# Crystals with the wurtzite structure: lattice parameter c, estimated Vickers hardness and elastic constant C11

For this exercise I calculated the lattice parameter c, estimated Vickers hardness and elastic constant C11 of 6 crystals with the wurtzite structure with PET-OMat-S+D3(BJ), running UPET, and collected the results in the table below.

\begin{tabular}{lrrr}
\hline
crystal & c (Å) & estimated Vickers hardness (GPa) & C11 (GPa) \\
\hline
InSb & 7.59 & 2.5 & 61.57 \\
InAs & 7.09 & 3.7 & 87.60 \\
InP & 6.82 & 4.7 & 107.56 \\
GaN & 5.21 & 17.4 & 339.99 \\
AlN & 4.97 & 18.7 & 383.70 \\
BN & 4.20 & 58.5 & 942.69 \\
\hline
\end{tabular}

- Sorted by estimated Vickers hardness, the crystals stand in exactly the same order as sorted by elastic constant C11, without exception.
- The 3 crystals that contain indium have a mean estimated Vickers hardness of 3.6 GPa. For the others the mean is 31.5 GPa.
- Moving one element down its group gives BN 58.5 GPa, AlN 18.7 GPa, GaN 17.4 GPa. The estimated Vickers hardness decreases throughout.